Below are the electron affinity, minimum direct gap and ionisation energy of 15 films that contain indium, obtained from revPBE calculations in SIESTA. The crystal structures had been relaxed beforehand with PBEsol.

```
crystal             crystal structure                     film  electron affinity (eV)  minimum direct gap (eV)  ionisation energy (eV)
In5Bi2P3(100)                   I-4m2                    8.8 Å                    3.79                    0.281                    4.07
Sc3AlIn2N6(100)                  C2/m                    9.5 Å                    3.11                    0.515                    3.62
Al2GaIn3As3P3(010)                 Cm                   18.4 Å                    3.88                    1.462                    5.03
YScInN3(001)                        –   10 Å, Y at the surface                    1.64                    0.702                    2.34
InHO2(100)                     Pmn2_1                    6.6 Å                    4.62                    1.927                    6.50
ScAlInN3(11-20)                  P3m1                    6.2 Å                    3.73                    0.391                    4.12
InCuO2(11-20)                    R-3m                    9.9 Å                    3.92                    0.349                    4.27
ScInN2(110)                    P4/mmm                    9.1 Å                    3.34                    0.660                    3.56
InAs(110)                 zinc blende                    4.3 Å                    3.25                    1.874                    4.94
In2AsN(11-20)                    P3m1                    5.8 Å                    4.23                    0.682                    4.70
AlGaInAs3(010)                     Cm                    4.1 Å                    3.35                    1.915                    5.14
Sc2InN3(001)                        –  10 Å, Sc at the surface                    2.52                    0.802                    3.32
AgInTe2(11-20)                    R3m                    8.8 Å                    4.11                    0.495                    4.34
InSb(110)                 zinc blende                    6.9 Å                    4.14                    0.894                    4.37
Sc4InN5(110)                     C2/m                   12.1 Å                    2.44                    0.974                    3.41
```

InHO2(100) has the largest electron affinity in the table, at 4.62 eV, and YScInN3(001) the smallest, at 1.64 eV. Ordered by ionisation energy, the crystals fall roughly into the same order of electron affinity. Compared with AgInTe2(11-20), AlGaInAs3(010) has a higher ionisation energy (5.14 eV against 4.34 eV) but a smaller electron affinity (3.35 eV against 4.11 eV), contrary to the trend. Another counterexample concerns InAs(110) and In5Bi2P3(100). Although InAs(110) has the higher ionisation energy of the two (4.94 eV versus 4.07 eV), its electron affinity is smaller (3.25 eV versus 3.79 eV). Crystals that contain scandium, 6 in number, average 2.80 eV in electron affinity, while the remainder average 3.92 eV.